Calculated values of mean nearest-neighbour distance and surface energy follow for 11 films with (101) faces. Method: SevenNet-l3i5. Program: SevenNet 0.13.0.

\begin{tabular}{lrrrr}
\hline
crystal & crystal structure & film & mean nearest-neighbour distance (Å) & surface energy (J/m²) \\
\hline
Co2B(101) & I4/mcm & 7.9 Å & 2.0763 & 2.53 \\
NaMgSb(101) & P4/nmm & 11.8 Å & 2.9764 & 0.50 \\
TiO2(101) & P4\_2/mnm & 7.4 Å & 1.8573 & 1.02 \\
Bi2SeO2(101) & I4/mmm & 3.7 Å & 2.3186 & 0.32 \\
Ti2N(101) & rutile & 10.2 Å & 2.0451 & 1.71 \\
W2B(101) & I4/mcm & 7.3 Å & 2.1572 & 3.59 \\
CuBi2(101) & I4/mcm & 11.0 Å & 2.7369 & 0.29 \\
La2TeO2(101) & I4/mmm & 7.9 Å & 2.5004 & 0.65 \\
BaFe2P2(101) & I4/mmm & 7.2 Å & 2.3762 & 1.00 \\
CaCo2As2(101) & I4/mmm & 7.5 Å & 2.4279 & 0.75 \\
InTe(101) & I4/mcm & 8.3 Å & 2.9229 & 0.27 \\
\hline
\end{tabular}

- As a rule, though with exceptions, a crystal with a higher surface energy here has a smaller mean nearest-neighbour distance.
- W2B(101) and TiO2(101) are an exception. The surface energy of W2B(101), 3.59 J/m², exceeds that of TiO2(101), 1.02 J/m², yet the mean nearest-neighbour distance of W2B(101) is larger: 2.1572 Å against 1.8573 Å.
- W2B(101) has the highest surface energy in the table, at 3.59 J/m², and InTe(101) the lowest, at 0.27 J/m².